We calculated the maximum zone-centre phonon frequency without LO shift and Debye temperature of 14 crystals of space group R3m. The calculations used GFN1-xTB and were run in tblite 0.8.0. The mean atomic mass column is not computed. It is fixed by the chemical formula.

```
crystal     max. phonon at Γ, no LO shift (cm⁻¹)  mean atomic mass (u)  elastic Debye temperature (K)
Ge5Sn4Pb                                   237.6                104.52                          194.0
GaAlAs2                                    322.6                 61.64                          297.8
AlGa4SbAs4                                 323.4                 72.73                          258.8
In4As3P                                    335.4                 89.38                          189.9
GaIn6P7                                    361.8                 69.68                          274.5
AlIn6As2P5                                 364.9                 72.90                          241.3
Si3Ge6Sn5                                  365.4                 79.54                          218.3
Al4GaAs5                                   366.4                 55.23                          309.6
AlGa2In2P5                                 389.8                 55.09                          335.0
Al3In4P7                                   390.0                 54.07                          318.1
AlGa3InP5                                  395.9                 50.58                          365.4
Si7GeSn2                                   503.1                 50.66                          331.7
Al4As2PN                                   566.9                 37.84                          346.1
AlB4N5                                    1129.0                 14.03                         1367.5
```

Of all crystals in the table, AlB4N5 has the highest Debye temperature and In4As3P the lowest. As a tendency, the mean atomic mass is lower in crystals whose Debye temperature is higher. Compare Ge5Sn4Pb with In4As3P. The Debye temperature is 194.0 K for Ge5Sn4Pb and 189.9 K for In4As3P. The mean atomic mass is 104.52 u for Ge5Sn4Pb and 89.38 u for In4As3P, so it is higher for the crystal with the higher Debye temperature.